The table lists the work function and surface energy of 11 films that contain molybdenum, calculated with PBEsol in GPAW.

| crystal | crystal structure | film | work function (eV) | surface energy (J/m²) |
|---|---|---|---|---|
| WMo2(0001) | CdI2 type | 13.6 Å | 4.148 | 3.435 |
| NbMo3(0001) | R-3m | 5.5 Å | 3.916 | 3.316 |
| NbW2Mo2(010) | Fmmm | 6.7 Å | 4.708 | 3.285 |
| NiMo(110) | P4/mmm | 5.5 Å | 4.345 | 3.002 |
| WMoSi4(110) | Cmme | 7.8 Å | 4.865 | 2.787 |
| Pt2Mo(001) | Immm | 8.3 Å | 5.520 | 2.668 |
| Ta2Nb2Mo2C3(001) | C2/m | 14.0 Å | 4.529 | 2.595 |
| CrMoSi2(001) | P2_1 | 4.7 Å | 4.219 | 2.432 |
| W2MoSi4Ge2(010) | C2/m | 9.1 Å | 4.443 | 2.291 |
| HfMoN2(11-20) | P-6m2 | 10.8 Å | 3.208 | 1.631 |
| MoSiSn(0001) | P3_212 | 11.7 Å | 4.294 | 1.432 |

In this table, the surface energy and the work function are not related in any clear way.